Each of the 8 sheets that contain bismuth in the table was calculated with PBE+D4 using VASP, and the columns give their layer spacing and band gap.

| crystal | form | layer spacing (Å) | band gap (eV) |
|---|---|---|---|
| BiTeI | 2 layers | 6.873 | 1.24 |
| BiClO | 2 layers | 7.450 | 2.68 |
| AlBiS3 | 2 layers | 9.407 | 0.36 |
| BiSbSe3 | parallel, Se over a deeper Se | 9.470 | 0.37 |
| Bi2Se2S | turned 180°, Se over Bi | 9.535 | 0.59 |
| Bi2Te2Se | 3 layers | 9.945 | 0.39 |
| Bi2Te3 | 3 layers | 10.147 | 0.46 |
| Bi2Se3 | parallel, Se over Se | 10.549 | 0.68 |

For these crystals, the layer spacing and the band gap appear to be unrelated. Among the entries, 4 crystals contain selenium. Their band gap averages 0.51 eV, while the others average 1.19 eV. Of the crystals listed, BiClO has the largest band gap, 2.68 eV, and AlBiS3 the smallest, 0.36 eV.